The outward shift of the neighbours, maximum shift of a host atom and defect formation energy in this table came from PET-OMat-S calculations run in UPET 0.3.1, one for each of the 15 tantalum vacancies.

| crystal | crystal structure | defect | mean outward shift of neighbours (Å) | max. shift of a host atom (Å) | defect formation energy (eV) |
|---|---|---|---|---|---|
| MgTaNbO6 | P4_2nm | Ta vacancy, cell of 35 atoms | 0.23 | 0.713 | 17.04 |
| TiTaNbC3 | P3m1 | Ta vacancy, cell of 23 atoms | 0.05 | 0.072 | 5.21 |
| TaCo4Ir | F-43m | Ta vacancy, cell of 23 atoms | -0.02 | 0.054 | 4.14 |
| TaWSi4 | Cmmm | Ta vacancy, cell of 35 atoms | -0.04 | 0.067 | 3.83 |
| Ta2CN | P3m1 | Ta vacancy (next to 3 C and 1 N), cell of 35 atoms | 0.13 | 0.320 | 3.02 |
| HfTa2C3 | P-3m1 | Ta vacancy (site 2 of 3), cell of 47 atoms | 0.04 | 0.068 | 4.07 |
| Ta2VOs | Heusler | Ta vacancy, cell of 31 atoms | -0.01 | 0.052 | 3.94 |
| Ti2TaVSi4 | Pmm2 | Ta vacancy, cell of 31 atoms | -0.02 | 0.638 | 1.55 |
| Ta4GeC3 | P-43m | Ta vacancy, cell of 63 atoms | 0.21 | 0.399 | 3.03 |
| Ta5NbN6 | Cm | Ta vacancy (site 4 of 4), cell of 23 atoms | 0.11 | 0.160 | 3.35 |
| BaTaO3 | cubic perovskite | Ta vacancy, cell of 34 atoms | 0.22 | 0.220 | -0.56 |
| TaSiAs | P4/nmm | Ta vacancy, cell of 23 atoms | -0.04 | 0.065 | 3.73 |
| TaSi3C4 | P3m1 | Ta vacancy, cell of 31 atoms | 0.06 | 0.209 | 3.07 |
| TaNbO5 | Pm | Ta vacancy, cell of 27 atoms | 0.15 | 0.626 | 16.80 |
| Ta2NbN3 | P-6 | Ta vacancy (6-fold site), cell of 35 atoms | 0.08 | 0.106 | 3.29 |

The Ta vacancy in Ti2TaVSi4 and the Ta vacancy in TaNbO5 had nearly the same maximum shift of a host atom, 0.638 Å and 0.626 Å, but clearly different outward shifts of the neighbours, -0.02 Å and 0.15 Å. We saw outward shift of the neighbours follow maximum shift of a host atom in the main, so that a larger maximum shift of a host atom usually went with a larger outward shift of the neighbours. One exception was the Ta vacancy in Ti2TaVSi4 against the Ta vacancy in Ta5NbN6. The Ta vacancy in Ti2TaVSi4 had the larger maximum shift of a host atom (0.638 Å against 0.160 Å), yet its outward shift of the neighbours was smaller, -0.02 Å against 0.11 Å. We grouped together the 3 crystals that contain oxygen. Their outward shift of the neighbours averaged 0.20 Å, while the other crystals averaged 0.05 Å. We treated the defects as neutral. Their energies assumed that atoms were exchanged with the pure elements.